Crystals that contain tantalum: calculated elastic constant C12 and density

For 7 crystals that contain tantalum I calculated the elastic constant C12 and density with SevenNet-l3i5 in SevenNet 0.13.0. The results are in the table that follows.

| crystal | structure | C12 (GPa) | density (g/cm³) |
|---|---|---|---|
| Li5Ta4O8 | F-43m | 329 | 8.947 |
| HfTi3TaN5 | R3m | 187 | 9.255 |
| Ta3Co3SiGe2 | P-6 | 149 | 11.785 |
| Ba2TiTaO6 | P4/mmm | 100 | 7.241 |
| Ca2TaAlO6 | P4/mmm | 97 | 5.372 |
| Ba3Hf2TaO9 | P4/mmm | 91 | 8.294 |
| KNaTa2O6 | P4/mmm | 76 | 6.713 |

The density ranges from 5.372 g/cm³ for Ca2TaAlO6 to 11.785 g/cm³ for Ta3Co3SiGe2. Crystals with a higher elastic constant C12 tend to have a higher density as well, though not in every case. One exception is Li5Ta4O8: its elastic constant C12 is higher than that of Ta3Co3SiGe2 (329 GPa against 149 GPa), yet its density is lower (8.947 g/cm³ against 11.785 g/cm³).